Transverse speed of sound and maximum zone-centre phonon frequency without LO shift of crystals that contain barium

MACE calculations at the MACE-MPA-0 level supplied the transverse speed of sound and maximum zone-centre phonon frequency without LO shift of the 8 crystals that contain barium collected here.

| crystal | structure | transverse speed of sound (km/s) | max. phonon at Γ, no LO shift (cm⁻¹) |
|---|---|---|---|
| Ba2CrSi2O8 | P4bm | 2.8 | 958.7 |
| BaZrAl2O6 | P4/mmm | 4.4 | 831.3 |
| Ba2TaGaO6 | P4/mmm | 3.4 | 675.2 |
| BaTaO3 | cubic perovskite | 2.9 | 471.8 |
| BaZn2AsP | P3m1 | 2.4 | 248.0 |
| BaGe5 | P6/mmm | 1.9 | 166.8 |
| Ba2ZnBiAs | Ima2 | 1.6 | 155.7 |
| Ba3SnO | Pm-3m | 2.1 | 127.4 |

Of all the crystals listed, Ba2CrSi2O8 has the highest maximum zone-centre phonon frequency without LO shift (958.7 cm⁻¹) and Ba3SnO the lowest maximum zone-centre phonon frequency without LO shift (127.4 cm⁻¹). Crystals with a higher maximum zone-centre phonon frequency without LO shift tend to have a higher transverse speed of sound as well. The rule does not hold for every pair. Ba2CrSi2O8 has a higher maximum zone-centre phonon frequency without LO shift than Ba2TaGaO6 (958.7 cm⁻¹ against 675.2 cm⁻¹), yet a lower transverse speed of sound (2.8 km/s against 3.4 km/s). Averaged over the 5 crystals that contain oxygen, the maximum zone-centre phonon frequency without LO shift comes to 612.9 cm⁻¹. For the others it is 190.2 cm⁻¹.